### Results for crystals of space group P-1: volume per atom and minimum direct gap

Scope: 10 crystals of space group P-1. Quantities: volume per atom and minimum direct gap. Method: r2SCAN+D3(BJ), run in the unnamed plane-wave code.

\begin{tabular}{lrr}
\hline
crystal & volume per atom (Å³) & minimum direct gap (eV) \\
\hline
H11C16N3 & 9.5 & 2.0 \\
H13C14S2N2 & 10.1 & 0.9 \\
H7C14N2F & 10.5 & 0.3 \\
ZnH14C14N2Cl2O & 10.6 & 2.1 \\
HgH14C14N2Cl2O & 10.9 & 2.2 \\
H5SeC9ClO & 11.3 & 1.3 \\
PtH12C12N2Cl4 & 11.4 & 1.1 \\
PH2C8OF3 & 11.8 & 1.7 \\
As2H2C9S2Cl2 & 15.9 & 1.0 \\
H2Se6C7 & 17.2 & 1.1 \\
\hline
\end{tabular}

For these crystals, the volume per atom is not a useful indicator of the minimum direct gap. Mean minimum direct gap: 1.8 eV for the 4 crystals that contain oxygen, 1.1 eV for the rest. Of all entries, HgH14C14N2Cl2O has the largest minimum direct gap (2.2 eV). The smallest belongs to H7C14N2F (0.3 eV). H7C14N2F and ZnH14C14N2Cl2O have nearly the same volume per atom (10.5 Å³ and 10.6 Å³) but clearly different minimum direct gaps (0.3 eV and 2.1 eV).